Results for crystals that contain antimony: shear modulus, Debye temperature and longitudinal speed of sound

This table gives the shear modulus, Debye temperature and longitudinal speed of sound of 18 crystals that contain antimony as calculated with PBEsol in the unnamed code.

```
crystal        structure  shear modulus (GPa)  elastic Debye temperature (K)  longitudinal speed of sound (km/s)
In4CdSb4S            R3m                 19.6                          195.6                               3.555
InAuPdSb            P3m1                 29.8                          203.2                               3.719
AlIn4Sb5              Cm                 21.9                          207.0                               3.679
In3SbAs2          Cmc2_1                 23.2                          216.3                               3.802
In3Sb2P             Imm2                 23.4                          217.9                               3.825
In6SbAs4P             Cm                 24.9                          230.9                               3.986
Li2YSbTe2Se2        P2/m                 23.1                          236.1                               3.616
Ga3In3Sb2As4          Cm                 28.3                          248.7                               4.085
AlInBSb3            Imm2                 28.0                          254.1                               4.238
BaSrMg4Sb4          P2/m                 26.3                          258.2                               4.139
MgSiSbAs      I2_12_12_1                 22.4                          267.6                               4.582
ZnAlSbSe             R3m                 27.5                          271.5                               4.411
GaIn5SbP5           P3m1                 29.4                          274.5                               4.537
Ca3Ag3SbAs2        P-62m                 39.4                          301.6                               4.428
Al2GaSbAs2          P3m1                 34.8                          318.9                               4.974
Ga6SbAs2P3            Pm                 44.7                          355.8                               5.199
Al4SbAsP2           Pmm2                 39.0                          400.3                               6.146
ZrTi3Co4Sb4        P-43m                 82.1                          418.1                               5.802
```

In the shear modulus column, the top value is found for ZrTi3Co4Sb4 and the bottom value for In4CdSb4S, 82.1 GPa and 19.6 GPa respectively. The Debye temperature and the shear modulus move mostly in the same direction: a higher Debye temperature usually goes with a higher shear modulus. The Debye temperature of MgSiSbAs is higher than that of InAuPdSb, 267.6 K compared with 203.2 K, and still its shear modulus is lower: 22.4 GPa for MgSiSbAs, 29.8 GPa for InAuPdSb. It should be kept in mind that some of these crystals exist only on paper, and calculations like these do not show whether they can be made.